We look at 7 tin-doped crystals. The table gives their distance to the site's neighbours and change in volume per atom. The values were calculated in tblite with GFN1-xTB.

```
crystal,crystal structure,defect,mean distance to neighbours (Å),change in volume (%)
Ag,fcc,"Sn-doped, cell of 27 atoms",2.94,-1.139
GaAlP2,Cm,"Sn-doped, cell of 24 atoms",2.65,-0.368
Rh,fcc,"Sn-doped, cell of 27 atoms",2.68,-0.348
GaAs,NiAs type,"Sn-doped, cell of 36 atoms",2.76,-0.117
InAs,zinc blende,"Sn-doped, cell of 32 atoms",2.58,-0.104
SiGe,Imm2,"Sn-doped, cell of 32 atoms",2.63,0.790
Al2AsP,R3m,"Sn-doped, +1.2% biaxial strain in the (0001) plane, cell of 28 atoms",2.55,1.777
```

Of all the crystals, Sn-doped Al2AsP has the largest change in volume per atom. It is 1.777 %. At the other end stands Sn-doped Ag, with -1.139 %. Crystals with a larger distance to the site's neighbours mostly have a smaller change in volume per atom. The trend fails for Sn-doped GaAs and Sn-doped GaAlP2. Their distance to the site's neighbours values are 2.76 Å and 2.65 Å. Their change in volume per atom values are -0.117 % and -0.368 %. The change in volume per atom of Sn-doped GaAs is larger, although its distance to the site's neighbours is larger.